Using the chgnet package at the CHGNet 0.3.0 level, the mean nearest-neighbour distance and density were computed for 6 crystals of three elements, and the table below reports them. No calculation is needed for the mean atomic mass, since it follows from the formula alone.

```
crystal      structure  mean nearest-neighbour distance (Å)  mean atomic mass (u)  density (g/cm³)
CrAg2O2          P-3m1                                2.109                 59.95            7.232
TaNb3Co8           R3m                                2.510                 77.59           10.085
HfWO5             Pmma                                1.942                 63.19            8.047
TiWO5             Amm2                                1.910                 44.53            5.510
ZrNiSn    half-Heusler                                2.667                 89.54            7.640
TiFe2O5           Cmcm                                1.930                 29.94            4.205
```

Across the table, crystals with a higher mean atomic mass mostly have a larger mean nearest-neighbour distance as well, although the link is not strict. One exception is HfWO5 compared with CrAg2O2. Although the mean atomic mass of HfWO5 is higher, at 63.19 u against 59.95 u, its mean nearest-neighbour distance of 1.942 Å is smaller than the 2.109 Å of CrAg2O2. The largest mean nearest-neighbour distance in this set belongs to ZrNiSn (2.667 Å), and the smallest mean nearest-neighbour distance belongs to TiWO5 (1.910 Å).